**Crystals that contain vanadium: maximum atomic spin moment, elastic constant C44 and shear modulus**

The table lists the maximum atomic spin moment, elastic constant C44 and shear modulus of 7 crystals that contain vanadium, calculated with PBEsol in GPAW.

```
crystal     structure  max. spin moment of an atom (μB)  C44 (GPa)  shear modulus (GPa)
VPd3       Cu3Au type                               1.3      127.6                   98
VNiSi    half-Heusler                               0.7       92.6                   80
VSiC2            P3m1                               0.5       62.9                   93
HfV         CsCl type                               1.3       32.0                   27
ZrV         CsCl type                               1.3       31.8                   30
BaNaVF6          P312                               1.8       31.8                   18
HfVF6           Fm-3m                               2.5       12.4                   36
```

Crystals with a higher elastic constant C44 mostly had a smaller maximum atomic spin moment. Against this tendency, the maximum atomic spin moment of VPd3 (1.3 μB) was larger than that of VSiC2 (0.5 μB), even though its elastic constant C44 was higher (127.6 GPa against 62.9 GPa). Of all entries, the elastic constant C44 of VPd3 was highest (127.6 GPa), and that of HfVF6 was lowest (12.4 GPa).